Calculated density and mean nearest-neighbour distance of crystals of three elements

The following table gives the calculated density and mean nearest-neighbour distance of 10 crystals of three elements. The calculations were carried out with PBEsol in Quantum ESPRESSO 7.5.

```
crystal,structure,density (g/cm³),mean nearest-neighbour distance (Å)
CoNi2Cu,P3m1,9.4,2.4371
TiCo2Ir,P4/mmm,12.3,2.5711
GaIn5N6,Cm,6.9,2.0800
Mg2ZnAu3,P-3m1,11.8,2.7528
Pb6Te5Se,P-3m1,8.4,3.1779
HfSnS4,P-4m2,5.6,2.5000
GaW3N,Pm-3m,15.5,2.2093
Cu3BrCl2,I4/mmm,5.7,2.4492
Zn2AsI,R3m,5.2,2.4660
Sc4CuAu3,Im-3m,9.4,2.8775
```

No clear relation between the density and the mean nearest-neighbour distance can be discerned in this table.